**Calculation of maximum gap near the Fermi level and maximum atomic spin moment for point defects in crystals that contain tin**

The table lists the maximum gap near the Fermi level and maximum atomic spin moment of 12 point defects in crystals that contain tin, as calculated with LDA in VASP 6.6.1.

```json
[
  {"crystal": "ZnCdSn2O6", "crystal structure": "R3", "defect": "Cu-doped, cell of 40 atoms", "max. gap near the Fermi level (eV)": 0.4, "max. spin moment of an atom (μB)": 0.60},
  {"crystal": "HfSnO4", "crystal structure": "P2_1/m", "defect": "Hf vacancy, cell of 23 atoms", "max. gap near the Fermi level (eV)": 2.0, "max. spin moment of an atom (μB)": 0.58},
  {"crystal": "HfSn3O8", "crystal structure": "C2/m", "defect": "N-doped, cell of 24 atoms", "max. gap near the Fermi level (eV)": 1.5, "max. spin moment of an atom (μB)": 0.56},
  {"crystal": "Mg2SiSnN4", "crystal structure": "I-4", "defect": "Sn vacancy, cell of 31 atoms", "max. gap near the Fermi level (eV)": 1.3, "max. spin moment of an atom (μB)": 0.51},
  {"crystal": "SnO2", "crystal structure": "P4_2/mnm", "defect": "Sn vacancy, +3% biaxial strain in the (001) plane, cell of 23 atoms", "max. gap near the Fermi level (eV)": 1.2, "max. spin moment of an atom (μB)": 0.50},
  {"crystal": "GeSnO4", "crystal structure": "Cmmm", "defect": "Ge vacancy, cell of 23 atoms", "max. gap near the Fermi level (eV)": 1.7, "max. spin moment of an atom (μB)": 0.46},
  {"crystal": "SnSiO4", "crystal structure": "Pc", "defect": "B-doped, cell of 24 atoms", "max. gap near the Fermi level (eV)": 1.4, "max. spin moment of an atom (μB)": 0.43},
  {"crystal": "CdSnO3", "crystal structure": "R-3", "defect": "Sn vacancy, cell of 39 atoms", "max. gap near the Fermi level (eV)": 1.0, "max. spin moment of an atom (μB)": 0.38},
  {"crystal": "MgZnSn2O6", "crystal structure": "R3", "defect": "Zn vacancy, cell of 39 atoms", "max. gap near the Fermi level (eV)": 2.3, "max. spin moment of an atom (μB)": 0.17},
  {"crystal": "Hf2SiSnO8", "crystal structure": "I-4m2", "defect": "Bi-doped, cell of 48 atoms", "max. gap near the Fermi level (eV)": 2.0, "max. spin moment of an atom (μB)": 0.16},
  {"crystal": "Cd2SnO4", "crystal structure": "spinel", "defect": "Cd vacancy, cell of 27 atoms", "max. gap near the Fermi level (eV)": 0.2, "max. spin moment of an atom (μB)": 0.15},
  {"crystal": "SnS2", "crystal structure": "CdI2 type", "defect": "Be-doped, cell of 27 atoms", "max. gap near the Fermi level (eV)": 0.5, "max. spin moment of an atom (μB)": 0.00}
]
```

The smallest maximum atomic spin moment was calculated for Be-doped SnS2 and the largest for Cu-doped ZnCdSn2O6, with values of 0.00 μB and 0.60 μB respectively. The maximum atomic spin moment does not follow the maximum gap near the Fermi level in any clear way here.